## Values of formation energy, lattice parameter a and density across crystals of space group I2_12_12_1

The table below lists the formation energy, lattice parameter a and density of 9 crystals of space group I2_12_12_1, all calculated with PET-OMat-S in UPET.

```
crystal   formation energy (eV/atom)  a (Å)  density (g/cm³)
ZnHg2Te3                     −0.1558  4.512              7.7
Zn2HgTe3                     −0.2412  4.503              6.9
Zn2CdSe3                     −0.5282  4.155              5.8
GaBSbP                        0.0643  5.318              5.0
ZnCdSeS                      −0.6870  5.844              4.8
SiGe2Sn                       0.0681  5.917              4.7
MgCdTeSe                     −0.7905  6.325              4.5
GaCuAsCl                     −0.3202  5.728              4.4
AlIn3P4                      −0.3265  5.835              4.1
```

The lattice parameter a ranges from 4.155 Å for Zn2CdSe3 up to 6.325 Å for MgCdTeSe. The density and the lattice parameter a mostly move in opposite directions here, with a few crystals out of step. For ZnHg2Te3 and Zn2CdSe3 the rule breaks down. The density is 7.7 g/cm³ for ZnHg2Te3 and 5.8 g/cm³ for Zn2CdSe3, while the lattice parameter a is 4.512 Å for ZnHg2Te3 and 4.155 Å for Zn2CdSe3, so the lattice parameter a of ZnHg2Te3 is larger. For the 4 entries that contain zinc, the mean lattice parameter a comes to 4.753 Å. For all other entries it is 5.825 Å.